We begin with a table of 11 crystals of space group P6_3/mmc that contain silicon, giving the maximum zone-centre phonon frequency without LO shift, minimum optical phonon frequency and Young's modulus of each as calculated with PBEsol in the unnamed program.

| crystal | max. phonon at Γ, no LO shift (cm⁻¹) | min. optical phonon at Γ (cm⁻¹) | Young's modulus (GPa) |
|---|---|---|---|
| LiLaSi | 428 | -95.76 | 102.8 |
| Al3SiC2 | 670 | 43.46 | 149.3 |
| Ta4SiC3 | 674 | 51.65 | 402.4 |
| Mo3SiC2 | 627 | 66.93 | 320.8 |
| V4SiC3 | 725 | 76.63 | 400.4 |
| MgHfSi | 400 | 85.21 | 142.8 |
| Si | 503 | 94.05 | 149.4 |
| LaZnSi | 332 | 102.37 | 147.9 |
| Ti2SiN | 605 | 124.45 | 307.0 |
| Mn3Si | 386 | 143.34 | 172.1 |
| MnAl2Si | 411 | 155.06 | 222.5 |

As a general tendency, where the maximum zone-centre phonon frequency without LO shift is higher, the Young's modulus is higher too. Compare LiLaSi with Mn3Si: LiLaSi has the higher maximum zone-centre phonon frequency without LO shift, 428 cm⁻¹ as against 386 cm⁻¹, and yet its Young's modulus (102.8 GPa) is lower than that of Mn3Si (172.1 GPa).

Negative entries in the table of phonon frequencies are to be read as imaginary frequencies, and their presence shows that the structure, as given, is not stable.